### Density of states near the Fermi level, maximum atomic spin moment, outward shift of the neighbours and maximum shift of a host atom of point defects in crystals that contain chromium: calculated values

Calculations with PBE in the unnamed code provided the density of states near the Fermi level, maximum atomic spin moment, outward shift of the neighbours and maximum shift of a host atom of the 8 point defects in crystals that contain chromium collected in the following table.

| crystal | crystal structure | defect | DOS within 0.4 eV of the Fermi level (states/eV per atom) | max. spin moment of an atom (μB) | mean outward shift of neighbours (Å) | max. shift of a host atom (Å) |
|---|---|---|---|---|---|---|
| HfTiCrN3 | Imm2 | Cr vacancy, cell of 29 atoms | 0.318 | 2.052 | 0.111 | 0.14 |
| CrSb2 | I4/mcm | Sb vacancy, cell of 23 atoms | 0.744 | 2.510 | 0.108 | 0.16 |
| CrMoCN | Pmm2 | Mo-on-Cr antisite, cell of 32 atoms | 0.437 | 0.140 | 0.038 | 0.04 |
| ZrHfCrN3 | P3m1 | N vacancy (next to 3 Cr and 3 Hf), cell of 35 atoms | 0.316 | 1.893 | 0.027 | 0.06 |
| HfTaCr4N6 | P3m1 | Hf-on-Ta antisite, cell of 48 atoms | 0.530 | 1.712 | 0.027 | 0.03 |
| Ti4CrFe2Ni | R3m | Cr-on-Ni antisite, cell of 32 atoms | 0.873 | 1.458 | -0.001 | 0.01 |
| NbCr2 | cubic Laves | Cr-on-Nb antisite, cell of 24 atoms | 1.063 | 2.271 | -0.026 | 0.05 |
| Cr3Fe3Ge2 | P-6m2 | Ge vacancy (site 1 of 2), cell of 23 atoms | 1.078 | 2.004 | -0.051 | 0.06 |

Of all the entries, the Sb vacancy in CrSb2 shows the largest maximum atomic spin moment (2.510 μB), while the Mo-on-Cr antisite in CrMoCN shows the smallest maximum atomic spin moment (0.140 μB). A larger maximum shift of a host atom is, for the most part, accompanied by a larger maximum atomic spin moment. One deviation concerns the N vacancy in ZrHfCrN3 and the Cr-on-Nb antisite in NbCr2. The maximum shift of a host atom is larger for the N vacancy in ZrHfCrN3, at 0.06 Å against 0.05 Å, but the maximum atomic spin moment of the N vacancy in ZrHfCrN3, 1.893 μB, is smaller than that of the Cr-on-Nb antisite in NbCr2, 2.271 μB.